Calculated density and elastic constant C12 of crystals of space group Fm-3m

The following table contains 13 crystals of space group Fm-3m. For each, the density and elastic constant C12 were computed with r2SCAN in VASP 6.6.1.

| crystal | density (g/cm³) | C12 (GPa) |
|---|---|---|
| Rb2TiCl6 | 2.883 | 11.7 |
| ZrVF6 | 3.147 | 16.0 |
| Ca6AuSiN2 | 3.687 | 34.3 |
| Ca6SiBiN2 | 3.697 | 30.0 |
| Cs2MnF6 | 4.072 | 16.2 |
| Sr6BiAsN2 | 5.047 | 19.2 |
| Ba2MnMoO6 | 6.314 | 99.8 |
| Ba2MnTeO6 | 6.618 | 96.8 |
| BaNb2PbO6 | 7.662 | 115.5 |
| Ba2CoWO6 | 7.697 | 136.7 |
| LaAg3 | 8.443 | 66.3 |
| HfTiPb2O6 | 9.442 | 114.8 |
| Rh7W | 13.439 | 211.9 |

Crystals with a higher density tend to have a higher elastic constant C12 as well, although the relation is not strict. One departure from the trend concerns Cs2MnF6 and Ca6AuSiN2. With a density of 4.072 g/cm³, Cs2MnF6 lies above Ca6AuSiN2 at 3.687 g/cm³, but its elastic constant C12, 16.2 GPa, is lower than that of Ca6AuSiN2, 34.3 GPa. Another exception is found for LaAg3 and Ba2MnMoO6. Although LaAg3 has the higher density, at 8.443 g/cm³ against 6.314 g/cm³, its elastic constant C12 of 66.3 GPa is lower than the 99.8 GPa obtained for Ba2MnMoO6.